Calculations with PET-MAD-S 1.6 in UPET 0.3.1 provided the volume per atom and density of the 17 crystals that contain antimony in the table. The mean atomic mass is not a calculated result but follows directly from the chemical formula.

| crystal | structure | mean atomic mass (u) | volume per atom (Å³) | density (g/cm³) |
|---|---|---|---|---|
| PtSb | zinc blende | 158.42 | 26.9 | 9.77 |
| Tl2BiSbTe4 | C2/m | 156.24 | 35.0 | 7.42 |
| BiSbTe4 | P-6m2 | 140.19 | 32.8 | 7.10 |
| AlGa3In2Sb6 | Cm | 99.70 | 31.0 | 5.34 |
| AlGa2InBiSbAs2 | Pm | 95.23 | 27.9 | 5.67 |
| AlIn2SbAs2 | P3m1 | 88.04 | 28.5 | 5.13 |
| Al2GaIn5Sb2As6 | Pm | 86.93 | 27.7 | 5.20 |
| AlIn3Sb2P2 | Fmm2 | 84.61 | 28.6 | 4.91 |
| K5Ba2Sb3 | I4/mmm | 83.54 | 44.3 | 3.13 |
| AlGaIn3Sb3N2 | Cm | 83.45 | 23.0 | 6.03 |
| YAl3Sb4 | Pmm2 | 82.11 | 30.3 | 4.50 |
| AlGaInSb2P | C222_1 | 81.00 | 27.7 | 4.85 |
| AlBSb2 | P3m1 | 70.33 | 23.5 | 4.97 |
| AlSbP2Br2 | P2/m | 61.75 | 24.1 | 4.26 |
| Al4SbAs2P | R3m | 51.31 | 23.8 | 3.57 |
| Al3SbPN | Cm | 41.28 | 18.5 | 3.71 |
| Al4SbP3 | R3m | 40.33 | 22.5 | 2.97 |

Of the crystals in the table, PtSb has the highest density (9.77 g/cm³) and Al4SbP3 the lowest density (2.97 g/cm³). For most pairs of crystals in the table, the one with the higher mean atomic mass also has the higher density. Although the mean atomic mass of AlIn2SbAs2 (88.04 u) is higher than that of AlGaIn3Sb3N2 (83.45 u), the density of AlIn2SbAs2 (5.13 g/cm³) is lower than that of AlGaIn3Sb3N2 (6.03 g/cm³). The volume per atom is 28.5 Å³ for AlIn2SbAs2 and 23.0 Å³ for AlGaIn3Sb3N2. This difference outweighs the higher mean atomic mass of AlIn2SbAs2, which is therefore the less dense of the two. The same deviation occurs for K5Ba2Sb3 relative to AlBSb2. The higher mean atomic mass belongs to K5Ba2Sb3 (83.54 u vs. 70.33 u), but its density is lower (3.13 g/cm³ vs. 4.97 g/cm³). Since density is mean atomic mass over volume per atom, K5Ba2Sb3 is less dense than AlBSb2 despite its heavier atoms: they take up more room (44.3 Å³ against 23.5 Å³). For the 13 crystals that contain aluminium, the mean density is 4.70 g/cm³. For the remaining crystals it is 6.85 g/cm³. For K5Ba2Sb3 and AlGaIn3Sb3N2, the mean atomic mass differs only slightly (83.54 u against 83.45 u), whereas the density differs considerably (3.13 g/cm³ against 6.03 g/cm³).